The table lists the minimum optical phonon frequency, maximum zone-centre phonon frequency without LO shift, density and mean nearest-neighbour distance of 17 crystals of space group I4/mmm, calculated with LDA in SIESTA 5.4.2.

| crystal | min. optical phonon at Γ (cm⁻¹) | max. phonon at Γ, no LO shift (cm⁻¹) | density (g/cm³) | mean nearest-neighbour distance (Å) |
|---|---|---|---|---|
| Cd3Br4F2 | -51 | 546 | 4.537 | 2.39 |
| SrN2 | 260 | 1542 | 4.475 | 1.67 |
| WSi2 | 264 | 459 | 10.059 | 2.59 |
| Li2PdH4 | 247 | 1928 | 3.393 | 1.79 |
| Hf2Ag | 119 | 168 | 13.436 | 2.93 |
| TiAl3 | 207 | 358 | 3.530 | 2.67 |
| Zr2Ag | 130 | 211 | 8.070 | 2.95 |
| Pt3Re | 124 | 195 | 22.140 | 2.71 |
| NbAl3 | 173 | 370 | 4.727 | 2.68 |
| TaAl3 | 162 | 372 | 7.182 | 2.68 |
| Li4AsI | -61 | 381 | 2.967 | 2.78 |
| WGe2 | 175 | 279 | 12.319 | 2.67 |
| Ba2SnO4 | 95 | 647 | 6.776 | 2.21 |
| InAuSn | 29 | 172 | 10.760 | 2.84 |
| CuAuSn | 55 | 209 | 12.063 | 2.65 |
| Mg2ZnO3 | 169 | 573 | 4.862 | 2.09 |
| WP2 | 169 | 342 | 10.159 | 2.59 |

- The table shows a tendency for the maximum zone-centre phonon frequency without LO shift to decrease as the mean nearest-neighbour distance increases.
- Li4AsI and CuAuSn go against this tendency: Li4AsI has the larger mean nearest-neighbour distance (2.78 Å against 2.65 Å), yet its maximum zone-centre phonon frequency without LO shift is higher (381 cm⁻¹ against 209 cm⁻¹).
- TaAl3 and WP2 also break the tendency: TaAl3 has the larger mean nearest-neighbour distance (2.68 Å against 2.59 Å), yet its maximum zone-centre phonon frequency without LO shift is higher than that of WP2 (372 cm⁻¹ against 342 cm⁻¹).
- Of all entries, Zr2Ag reaches the largest mean nearest-neighbour distance (2.95 Å), while SrN2 stays at the smallest (1.67 Å).

By convention the table gives imaginary phonon frequencies as negative values. When one appears, we conclude that the structure is not stable in its present form.